For 15 crystals of space group P-1 we collect here the minimum direct gaps, obtained from calculations with LDA in CP2K. All structures were first relaxed with HSE06+D3 and then used as they were. The mean atomic mass is not a result of the calculations. It follows directly from the chemical formula.

```
crystal     minimum direct gap (eV)  mean atomic mass (u)
H27C17S                       2.649                     6
H27SeC17                      2.589                     7
H12C11S                       2.769                     7
H15C14SO                      0.881                     7
TeH27C17                      2.132                     8
H11C16N3                      1.891                     8
H4C8N                         1.569                     9
H5C9SClO                      1.277                    12
H3C4S2NO                      1.216                    13
H2C8SNF3                      2.396                    13
PH2C8SF3                      1.825                    15
AsH2C8SF3                     1.538                    17
HC4BrN                        1.598                    20
H2C9S2I2N2                    1.465                    27
HgH4C3NCl2                    2.771                    30
```

The minimum direct gap does not follow the mean atomic mass in any recognisable way across this set. In this set, no crystal exceeds HgH4C3NCl2 in minimum direct gap (2.771 eV), and none falls below H15C14SO (0.881 eV).